Crystals of space group P-6m2: minimum direct gaps

Below are calculated values of minimum direct gaps for 8 crystals of space group P-6m2. The calculations used LDA in CP2K 2026.2. The crystal structures had been relaxed with rev-vdW-DF2 before these calculations. The column of mean atomic mass comes from the formula, not from the calculations.

```
crystal	mean atomic mass (u)	minimum direct gap (eV)
AlB3N4	14.4	2.2
MoSeS	69.0	0.8
AlGaB2N4	21.8	1.9
Al3B3PN5	17.9	0.2
BN	12.4	4.3
MgCdS2	50.2	1.0
AlB2N3	15.1	2.6
Ga3B3PN5	28.6	0.2
```

The minimum direct gap tends to fall as the mean atomic mass rises. Some crystals do not follow this. Compare MgCdS2 with Al3B3PN5. The mean atomic mass of MgCdS2 is higher, at 50.2 u versus 17.9 u. Its minimum direct gap, at 1.0 eV versus 0.2 eV, is larger all the same.